We calculated the band gap, density and volume per atom of 12 crystals of space group Cm with PBE in VASP, and the results are listed below.

```
crystal,band gap (eV),density (g/cm³),volume per atom (Å³)
KF,6.26,2.42,19.91
Zn2Be5Cd2HgTe10,1.34,5.64,27.62
MgBe2Te3,1.03,4.49,26.21
PbS,0.64,7.27,27.33
PbSe,0.48,7.81,30.43
PbO,0.19,10.29,18.00
MoH6,0.16,3.08,7.87
RbZr2Si3,0.00,3.73,26.11
ZrH5,0.00,3.95,6.75
Zn5Ag2SiTe8,0.00,5.44,30.38
B3As,0.00,3.87,11.52
In5Bi7Te5Se7,0.00,6.98,31.98
```

The band gap does not follow the volume per atom in any obvious way across this set of crystals. With only one element changing down its group, the band gap wanders up and down: PbO 0.19 eV, PbS 0.64 eV, PbSe 0.48 eV. Volumes calculated with PBE tend to be slightly larger than measured ones, which makes the densities slightly too low.